## Outward shift of the neighbours, gap between filled and empty levels and maximum shift of a host atom for sulfur vacancies in crystals that contain sulfur

The outward shift of the neighbours, gap between filled and empty levels and maximum shift of a host atom given here for 8 sulfur vacancies in crystals that contain sulfur come from PBE calculations in GPAW.

| crystal | crystal structure | defect | mean outward shift of neighbours (Å) | gap between filled and empty levels (eV) | max. shift of a host atom (Å) |
|---|---|---|---|---|---|
| LiGaSeS | P3m1 | S vacancy, cell of 35 atoms | 0.326 | 0.000 | 0.370 |
| TiSn3TeS7 | R3m | S vacancy (site 3 of 3), cell of 23 atoms | 0.205 | 0.000 | 0.207 |
| Be2Cd2TeS3 | P3m1 | S vacancy (next to 1 Be), cell of 31 atoms | 0.907 | 0.000 | 0.907 |
| RbYS2 | R-3m | S vacancy, cell of 27 atoms | 0.063 | 0.000 | 0.063 |
| SrCaTeS | R3m | S vacancy, cell of 27 atoms | 0.043 | 0.255 | 0.073 |
| Cd3SeS2 | P3m1 | S vacancy (site 4 of 4), cell of 35 atoms | -0.147 | 0.920 | 0.768 |
| Li4SiGeS6 | Cm | S vacancy (site 3 of 4), cell of 35 atoms | -0.064 | 1.886 | 0.632 |
| SiS2 | I-42d | S vacancy, cell of 29 atoms | -0.347 | 2.769 | 0.579 |

Where the outward shift of the neighbours is larger, the gap between filled and empty levels is mostly smaller. The tendency fails for the S vacancy in Li4SiGeS6 compared with the S vacancy in Cd3SeS2: outward shift of the neighbours -0.064 Å against -0.147 Å, yet gap between filled and empty levels 1.886 eV against 0.920 eV, so its gap between filled and empty levels is larger despite its larger outward shift of the neighbours. Averaged over the 3 crystals that contain tellurium, the gap between filled and empty levels is 0.085 eV. Over the others it is 1.115 eV.